Crystals of three elements, heat capacity at 300 K, density and Grüneisen parameter

Computed with PET-OMAD-S (UPET): heat capacity at 300 K, density and Grüneisen parameter for 12 crystals of three elements.

```
crystal                isobaric heat capacity at 300 K (J/(K·mol of atoms))  density (g/cm³)  Grüneisen parameter at 300 K
NaLaS2 (R-3m)                                                            24             3.75                          -0.1
Mg8Ge3Pb (Pm-3m)                                                         24             3.78                           1.5
LiGaSi (half-Heusler)                                                    22             3.48                           1.3
Ca4Se3S (Pm-3m)                                                          24             3.63                           1.6
Sr3PbO (Pm-3m)                                                           24             6.03                           1.5
CdGeO3 (R-3)                                                             19             6.81                           1.4
Ca4Te3Se (Pm-3m)                                                         25             4.34                           1.9
Mg2PI (R-3m)                                                             24             3.71                           1.7
ScAlCu2 (Heusler)                                                        24             5.75                           1.9
ZnHgS2 (P-4m2)                                                           23             6.22                           0.7
Ti3AlN4 (Pm-3m)                                                          18             5.13                           0.7
AlGaAu (half-Heusler)                                                    24             8.91                           1.8
```

The Grüneisen parameter and the heat capacity at 300 K tend to move together: larger Grüneisen parameter, higher heat capacity at 300 K. One exception is CdGeO3. Its Grüneisen parameter is larger than that of NaLaS2 (1.4 vs -0.1), but its heat capacity at 300 K is lower (19 J/(K·mol of atoms) vs 24 J/(K·mol of atoms)). Split the table: the 3 crystals that contain sulfur average 0.7 in Grüneisen parameter, the others 1.5.